# Mean nearest-neighbour distance, Debye temperature and elastic constant C33 for a set of crystals that contain selenium

The table below lists the mean nearest-neighbour distance, Debye temperature and elastic constant C33 of 11 crystals that contain selenium, all calculated with PBE+D3 in SIESTA.

| crystal | structure | mean nearest-neighbour distance (Å) | elastic Debye temperature (K) | C33 (GPa) |
|---|---|---|---|---|
| Cd2SeS | R3m | 2.5696 | 189 | 86 |
| CdSe | wurtzite | 2.6537 | 159 | 77 |
| Na2Ag2TeSe | P4mm | 2.9090 | 202 | 62 |
| ZnCdSeS | P3m1 | 2.4446 | 226 | 120 |
| Li2Ag2TeSe | P4mm | 2.7443 | 179 | 48 |
| Mg2SeS | R3m | 2.4922 | 291 | 86 |
| Zn3CdSe4 | P3m1 | 2.4933 | 225 | 113 |
| ZnCu2GeSe4 | I-42m | 2.4138 | 245 | 86 |
| Zn2TeSe | P3m1 | 2.5304 | 221 | 98 |
| Ga2CdSe4 | I-4 | 2.4890 | 214 | 50 |
| K2Ag2TeSe | P4mm | 3.0523 | 163 | 43 |

There is a general tendency in the table for the elastic constant C33 to increase as the Debye temperature increases. You can see an exception in Mg2SeS and Zn3CdSe4: Mg2SeS has the higher Debye temperature of the two, 291 K compared with 225 K, and still its elastic constant C33 (86 GPa) is lower than that of Zn3CdSe4 (113 GPa). Compare also Li2Ag2TeSe with CdSe. Although Li2Ag2TeSe has the higher Debye temperature, 179 K as opposed to 159 K, the elastic constant C33 of Li2Ag2TeSe is lower: 48 GPa against 77 GPa for CdSe. The elastic constant C33 ranges from 43 GPa for K2Ag2TeSe up to 120 GPa for ZnCdSeS. A useful series is Li2Ag2TeSe 48 GPa, Na2Ag2TeSe 62 GPa, K2Ag2TeSe 43 GPa. Only one element changes, moving down a group, but the elastic constant C33 neither rises nor falls all the way.